### Calculated surface energy and work function of films with (11-20) faces

Below are surface energy and work function of 6 films with (11-20) faces, all computed with PBE+D3(BJ) using CP2K 2026.2.

```
crystal            crystal structure   film  surface energy (J/m²)  work function (eV)
Sr2Ag2PbAs(11-20)              P-6m2  7.1 Å                  0.952                 3.8
Al3CuAg(11-20)                  P3m1  6.3 Å                  1.255                 4.6
CdSiAs2(11-20)                   R3m  6.1 Å                  0.484                 4.9
GaAlSb2(11-20)                   R3m  6.6 Å                  0.730                 4.7
Si2GeC(11-20)                    R3m  5.3 Å                  1.501                 4.9
AlGaBiAs(11-20)                  R3m  6.5 Å                  0.606                 4.6
```

Across these crystals, the surface energy says little about the work function. Crystals that contain arsenic (3 in all) average 0.681 J/m² in surface energy, against 1.162 J/m² for the remaining ones.